### Volume per atom and density for crystals of two elements

Here we look at 9 crystals of two elements. Their volume per atom and density were calculated with PBE, using the unnamed code, and are collected in the table. The mean atomic mass is taken from the formula, not computed in the calculations.

```
crystal,structure,volume per atom (Å³),density (g/cm³),mean atomic mass (u)
FePt,Cmmm,13.99,14.89,125.46
SrY3,Cu3Au type,35.94,4.09,88.58
Ca2Sc,cubic Laves,36.15,1.92,41.70
SbS3,ReO3 type,32.39,2.79,54.48
Zn3Se2,R-3m,19.41,6.06,70.82
Tl2S,antifluorite,33.43,7.30,146.94
TiH2,I4/mmm,7.19,3.84,16.63
Zn5O2,P-3m1,14.93,5.70,51.27
AlP5,P6/mmm,21.67,2.32,30.31
```

As a rule, the density and the mean atomic mass rise together here, although the rule need not hold for every pair. A case that runs against it is TiH2, whose density of 3.84 g/cm³ exceeds the 1.92 g/cm³ of Ca2Sc, while its mean atomic mass of 16.63 u is lower than the value for Ca2Sc, 41.70 u. Comparing Ca2Sc with TiH2, we find that Ca2Sc has the heavier atoms but also the larger volume per atom (36.15 Å³ against 7.19 Å³). The larger volume explains why Ca2Sc is less dense. Of the crystals in the table, FePt has the highest density, 14.89 g/cm³, and Ca2Sc the lowest, 1.92 g/cm³.